Calculations with r2SCAN in VASP supplied the maximum gap near the Fermi level, change in volume per atom and distance to the site's neighbours of the 8 point defects in crystals that contain scandium shown in the table.

| crystal | crystal structure | defect | max. gap near the Fermi level (eV) | change in volume (%) | mean distance to neighbours (Å) |
|---|---|---|---|---|---|
| YScO3 | R3c | 8.33% Cl | 4.639 | 7.029 | 2.692 |
| Ba2ScNbO6 | Fm-3m | La-doped, cell of 40 atoms | 3.095 | 4.236 | 2.297 |
| ScBO3 | R-3c | 8.33% N | 2.135 | 1.199 | 1.439 |
| YSc2InN4 | Pmmm | Ga-doped, cell of 32 atoms | 1.055 | -1.580 | 2.228 |
| Y6ScGaN8 | C2/m | 12.5% O | 1.032 | 1.522 | 2.539 |
| ScInSe3 | P6_3/mmc | 16.7% Cl | 0.971 | -1.880 | 2.484 |
| RbScCdN2 | P-4m2 | 25% Ti | 0.657 | 0.499 | 2.040 |
| Sc2Ni2BiSb | R3m | Co-doped, cell of 24 atoms | 0.282 | -0.019 | 2.629 |

Crystals with a larger change in volume per atom generally have a larger maximum gap near the Fermi level as well. RbScCdN2 with 25% Ti has a larger change in volume per atom than Ga-doped YSc2InN4 (0.499 % against -1.580 %), yet its maximum gap near the Fermi level is smaller, at 0.657 eV against 1.055 eV.

Likewise, Co-doped Sc2Ni2BiSb and ScInSe3 with 16.7% Cl do not follow the pattern. With -0.019 %, Co-doped Sc2Ni2BiSb has the larger change in volume per atom of the two, compared with -1.880 % for ScInSe3 with 16.7% Cl, yet the maximum gap near the Fermi level of Co-doped Sc2Ni2BiSb (0.282 eV) is smaller than that of ScInSe3 with 16.7% Cl (0.971 eV). YScO3 with 8.33% Cl shows the largest change in volume per atom in the table (7.029 %), while ScInSe3 with 16.7% Cl shows the smallest change in volume per atom (-1.880 %).